The table lists the volume per atom and formation energy of 13 crystals of three elements, calculated with rev-vdW-DF2 in CP2K.

```
crystal            volume per atom (Å³)  formation energy (eV/atom)
Na6BrCl5 (Cmmm)                    23.2                      −1.986
WSnSe4 (P3m1)                      24.3                      −0.169
MgSnSe2 (P-6m2)                    33.2                      −0.592
Rb3LiI4 (Pm-3m)                    45.6                      −1.644
Hf2AlC (P6_3/mmc)                  16.4                      −0.832
Pd2SiSn (Pmn2_1)                   17.7                      −0.401
TiSiC2 (P3m1)                      11.8                      −0.206
PtSnSe4 (C2/m)                     24.6                      −0.346
Sc2ZnSe4 (spinel)                  24.0                      −1.460
Re2Se3S (P3m1)                     19.3                      −0.155
Hf2Si3Ge5 (I-4m2)                  24.8                       0.325
K4ZnAs2 (R-3m)                     36.4                      −0.459
Pt4Te3Se5 (P3m1)                   23.0                      −0.311
```

Hf2Si3Ge5 has the highest formation energy in the table (0.325 eV/atom), and Na6BrCl5 has the lowest formation energy (−1.986 eV/atom). No clear relation between the formation energy and the volume per atom is seen in this table. The mean formation energy is −0.094 eV/atom among the 3 crystals that contain silicon and −0.795 eV/atom among the others.